Using UPET 0.3.1 at the PET-OMat-S level, we computed the bulk modulus, longitudinal speed of sound and density of 14 crystals that contain beryllium. The table collects these results.

| crystal | bulk modulus (GPa) | longitudinal speed of sound (km/s) | density (g/cm³) |
|---|---|---|---|
| BeCd3O4 (I-42m) | 113.04 | 5.0 | 6.2 |
| BeCu2GeTe2Se2 (C2) | 55.88 | 4.1 | 5.5 |
| BeCd2Se3 (Cc) | 51.73 | 4.0 | 5.2 |
| MgBe3Te4 (P-43m) | 47.64 | 4.2 | 4.6 |
| BeCdSeS (Cm) | 60.74 | 4.7 | 4.5 |
| Zn4Be2Se3S3 (Cm) | 67.04 | 5.2 | 4.3 |
| BeSe (wurtzite) | 75.42 | 5.9 | 4.2 |
| ZnBe3Se3S (R3m) | 72.44 | 5.7 | 4.2 |
| Mg2Be2TeSe3 (R3m) | 48.93 | 4.5 | 3.8 |
| MgBeCd2S4 (P3m1) | 57.41 | 4.7 | 3.6 |
| LiBeAs (P4/nmm) | 60.12 | 5.8 | 3.5 |
| ZnBe3SeS3 (R3m) | 79.11 | 6.6 | 3.3 |
| ZnBeS2 (P6_3mc) | 77.87 | 6.4 | 3.3 |
| Mg3ZnBe2Cd2S8 (P2) | 63.18 | 5.6 | 3.2 |

Crystals with a higher longitudinal speed of sound mostly have a lower density, although this is a tendency rather than a strict rule. Compare BeCd3O4 with MgBe3Te4. Although BeCd3O4 has the higher longitudinal speed of sound of the two (5.0 km/s against 4.2 km/s), its density of 6.2 g/cm³ is higher than the 4.6 g/cm³ of MgBe3Te4.